Computed formation energy and lattice parameter a of crystals of space group Ama2 that contain oxygen

I calculated the formation energy and lattice parameter a of 6 crystals of space group Ama2 that contain oxygen with SevenNet-0+D3(BJ) in SevenNet. The results are in the table. The mean atomic mass column comes from the formula, not from the calculations.

```
crystal,mean atomic mass (u),formation energy (eV/atom),a (Å)
BaMgS2O7,30.70,-1.9011,5.3265
Al2SnO4,33.81,-2.5583,8.3451
BaMgSe2O7,39.23,-1.6587,5.3335
Al2PbO4,46.45,-2.5604,8.4820
BaMgTe2O7,48.08,-1.9161,5.5957
La2YNbO7,51.97,-3.3845,7.7312
```

In most cases, the crystal with the larger lattice parameter a has the lower formation energy. Compare Al2SnO4 with La2YNbO7: lattice parameter an 8.3451 Å against 7.7312 Å, formation energy −2.5583 eV/atom against −3.3845 eV/atom. The lattice parameter a of Al2SnO4 is larger, and still its formation energy is higher.